Films that contain silicon compared by density of states near the Fermi level and work function

Here are 10 films that contain silicon with their density of states near the Fermi level and work function, all calculated with optB88-vdW in SIESTA. Before these calculations, PBE serves to relax the crystal structures.

| crystal | crystal structure | film | DOS within 0.2 eV of the Fermi level (states/eV per atom) | work function (eV) |
|---|---|---|---|---|
| MoSiGe(001) | Cmcm | 4.6 Å | 0.765 | 4.375 |
| Ni2SiGe(100) | Pmn2_1 | 8.5 Å | 0.478 | 4.643 |
| CoNiSiGe(001) | P2_1/m | 11.9 Å | 0.626 | 4.453 |
| WSi2(100) | I4/mmm | 4.8 Å | 0.867 | 4.923 |
| CoNiSi4(100) | C2/m | 12.4 Å | 0.270 | 4.983 |
| WMoSi4(100) | C2/m | 3.9 Å | 1.132 | 4.520 |
| ZrSiGe(010) | Fdd2 | 11.4 Å | 0.524 | 3.491 |
| NiPtSi2(010) | Pmc2_1 | 5.9 Å | 0.628 | 4.732 |
| ZrTiSi4(010) | P2_1/m | 5.4 Å | 0.538 | 4.261 |
| HfTiSi4(010) | Amm2 | 5.4 Å | 0.781 | 4.346 |

In this table, the density of states near the Fermi level does not follow the work function in any clear way. The mean work function is 4.240 eV among the crystals that contain germanium (there are 4) and 4.627 eV among the others.